Band gap and ionisation energy of films that contain antimony

Below are 13 films that contain antimony with their band gap and ionisation energy. I computed every value in VASP at the HSE06 level. The structures used here had already been relaxed with PBEsol.

\begin{tabular}{lrrrr}
\hline
crystal & crystal structure & film & band gap (eV) & ionisation energy (eV) \\
\hline
Sb4Te3Se3(110) & P-1 & 7.0 Å & 1.21 & 5.297 \\
Ga2SbP(110) & – & 9 Å, P at the surface & 1.08 & 5.224 \\
In3SbAs2(11-20) & P3m1 & 4.4 Å & 1.98 & 5.363 \\
In20Sb2As3P15(11-20) & – & 10 Å, Sb at the surface & 1.53 & 5.429 \\
LuNiSb(110) & half-Heusler & 4.4 Å & 0.63 & 3.599 \\
In4BiSbP2(11-20) & – & 9 Å, Bi at the surface & 1.47 & 4.927 \\
Ti2Rh2SbAs(110) & – & 8 Å, Sb at the surface & 0.43 & 4.418 \\
Ca4Sb2Se(11-20) & P-6m2 & 7.4 Å & 1.20 & 3.917 \\
CaAgSb(010) & Pnma & 4.6 Å & 1.00 & 4.125 \\
Mg5Si5Sb2As8(11-20) & – & 10 Å, Sb at the surface & 0.82 & 4.998 \\
AlGa2SbAs2(100) & Imm2 & 8.3 Å & 1.40 & 5.198 \\
BiSb(11-20) & R3m & 8.9 Å & 0.34 & 4.537 \\
AlSb(110) & zinc blende & 17.4 Å & 1.26 & 5.263 \\
\hline
\end{tabular}

Most crystals with a larger band gap also come out with a higher ionisation energy. Compare In4BiSbP2(11-20) with Sb4Te3Se3(110). With 1.47 eV against 1.21 eV, In4BiSbP2(11-20) has a larger band gap, yet its ionisation energy of 4.927 eV is lower than the 5.297 eV of Sb4Te3Se3(110). The ionisation energy is highest for In20Sb2As3P15(11-20), at 5.429 eV, and lowest for LuNiSb(110), at 3.599 eV. The 3 crystals that contain indium have a mean ionisation energy of 5.240 eV, the others one of 4.658 eV.